### Calculated maximum atomic spin moments of crystals that contain cobalt

We calculated the maximum atomic spin moments for 12 crystals that contain cobalt using PBEsol in CP2K 2026.2, and the results are gathered in the table. Be aware that the structures were not relaxed with the same method. The relaxation was done earlier with r2SCAN. Unlike the other columns, the mean atomic mass comes from the formula alone and needs no calculation.

| crystal | mean atomic mass (u) | max. spin moment of an atom (μB) |
|---|---|---|
| MnFe2CoPt2 (P4/mmm) | 103 | 4.15 |
| Cr2CoO4 (spinel) | 32 | 3.08 |
| FeCo (CsCl type) | 57 | 2.74 |
| MnFe3Co2 (P-3m1) | 57 | 2.73 |
| Ba2CoMoO6 (Fm-3m) | 53 | 2.69 |
| Fe7Co (Fm-3m) | 56 | 2.61 |
| CoRu4Mo3 (C2) | 94 | 1.25 |
| Al4CoPtRh2 (Cmmm) | 71 | 0.88 |
| Al6CoPtIr4 (P4/mmm) | 99 | 0.41 |
| Al6CoPtRh4 (P4/mmm) | 69 | 0.35 |
| Al6CoNi4Pt (P4/mmm) | 54 | 0.00 |
| NbCo (WC type) | 76 | 0.00 |

If you sort the entries by mean atomic mass, the maximum atomic spin moment does not follow any clear pattern. A mean maximum atomic spin moment of 0.41 μB is found for the 4 crystals that contain aluminium, against 2.41 μB for the remaining ones.